### Band gaps for crystals of two elements

We calculated band gaps for 15 crystals of two elements. The method was G0W0@PBE. The program was VASP. The results are listed below. The structures used here come from an earlier relaxation with PBE+D3(BJ). The column of mean atomic mass comes from the chemical formula alone.

| crystal | structure | band gap (eV) | mean atomic mass (u) |
|---|---|---|---|
| InSe | P6_3/mmc | 0.93 | 96.90 |
| SiSe2 | CdI2 type | 1.01 | 62.01 |
| In2S3 | R-3m | 1.07 | 65.16 |
| As2S3 | C2/m | 1.29 | 49.20 |
| CdS | zinc blende | 1.89 | 72.23 |
| HgO | Pnma | 2.09 | 108.29 |
| ZnO | rock salt | 2.19 | 40.69 |
| SnS2 | I-42d | 2.61 | 60.94 |
| SiSe2 | Ibam | 2.82 | 62.01 |
| SnO2 | P6_3mc | 2.85 | 50.24 |
| CdCl2 | fluorite | 3.01 | 61.10 |
| GeS2 | I-42d | 3.49 | 45.58 |
| NaI | I4_1/amd | 4.55 | 74.95 |
| MgI2 | R-3m | 4.87 | 92.70 |
| BaCl2 | fluorite | 7.77 | 69.41 |

Sorting by mean atomic mass gives no clear order in band gap. The band gap ranges from 0.93 eV for InSe to 7.77 eV for BaCl2.